This entry collects band gap, formation energy and volume per atom of 13 crystals that contain indium, each obtained with revPBE+D3(BJ) in CP2K.

```
crystal	band gap (eV)	formation energy (eV/atom)	volume per atom (Å³)
Ga4InSb5 (I-4m2)	0.00	-0.06	29.72
GaIn2Sb2P (Cm)	0.00	-0.08	29.19
Ga4InSb3P2 (R3m)	0.00	-0.14	26.14
In2Se3 (P3m1)	0.00	-0.19	29.28
GaIn3P4 (Amm2)	0.66	-0.22	23.99
AlIn2AsP2 (Cm)	1.04	-0.26	24.19
InPbTe2 (P4/mmm)	0.00	-0.31	31.34
Ga4InP5 (I-4m2)	1.51	-0.35	20.92
Ga4InN5 (I-4m2)	0.99	-0.37	12.32
AlGaIn2Se6 (P-6m2)	0.00	-0.47	24.19
In2Se3 (Imm2)	0.18	-0.49	28.32
InPbS2 (P4/mmm)	0.00	-0.59	23.96
Cs2LiInI6 (P4/mmm)	0.00	-1.42	42.59
```

The table gives no sign of a systematic relation between volume per atom and formation energy. Ga4InSb5 has the highest formation energy in the table (-0.06 eV/atom), and Cs2LiInI6 has the lowest formation energy (-1.42 eV/atom).

The band gaps here come from revPBE+D3(BJ), which usually gives smaller values than measurement. Some of these crystals exist only on paper. Calculations of this kind leave open whether they can be made.